Below are 18 crystals that contain titanium. Their formation energy, mean nearest-neighbour distance and density come from calculations with optB88-vdW, run in VASP.

| crystal | structure | formation energy (eV/atom) | mean nearest-neighbour distance (Å) | density (g/cm³) |
|---|---|---|---|---|
| Ti7NbC4 | R3m | -0.70 | 2.1104 | 4.9 |
| TiAl | Pmma | -0.38 | 2.7856 | 3.9 |
| Ti3Ag5 | Amm2 | 0.10 | 2.8341 | 8.2 |
| TiC | rock salt | -0.98 | 2.1674 | 4.9 |
| Ti2SiGe | Pmmm | -0.44 | 2.6264 | 5.2 |
| TiIn2Ag | P3m1 | 0.11 | 2.9545 | 7.5 |
| SrTiO3 | R3c | -3.51 | 2.0658 | 5.0 |
| Ti3Ga | P6_3/mmc | -0.32 | 2.7883 | 5.5 |
| Ti2Co3PtIr2 | C2/m | -0.53 | 2.6362 | 13.3 |
| Ti3In | P4/mmm | -0.08 | 2.8220 | 5.9 |
| Sr2TiSnO6 | P4/mcc | -3.01 | 2.1143 | 5.7 |
| Ti7TaC4 | R3m | -0.71 | 2.1082 | 5.8 |
| TiPtSi | half-Heusler | -0.92 | 2.5553 | 8.8 |
| TiGa2Ag | P3m1 | -0.01 | 2.8337 | 7.0 |
| TiMoN2 | P312 | -1.19 | 2.1519 | 7.2 |
| Sr2TiSnO6 | P4/mbm | -3.02 | 2.1205 | 5.7 |
| CaTiO3 | R3c | -3.50 | 1.9778 | 3.9 |
| TiTaWN3 | Pm | -1.26 | 2.1695 | 12.2 |

On the whole, a larger mean nearest-neighbour distance goes with a higher formation energy in this table. A few crystals may not follow this. Not every pair fits. Compare TiTaWN3 (mean nearest-neighbour distance 2.1695 Å, formation energy -1.26 eV/atom) with Ti7NbC4 (mean nearest-neighbour distance 2.1104 Å, formation energy -0.70 eV/atom). The mean nearest-neighbour distance is larger for TiTaWN3, and yet the formation energy is lower.

The mean nearest-neighbour distance alone does not fix the formation energy. Ti7TaC4 and Sr2TiSnO6 (P4/mbm) have a similar mean nearest-neighbour distance, 2.1082 Å and 2.1205 Å, and still a clearly different formation energy, -0.71 eV/atom and -3.02 eV/atom. The mean nearest-neighbour distance is largest for TiIn2Ag (2.9545 Å) and smallest for CaTiO3 (1.9778 Å).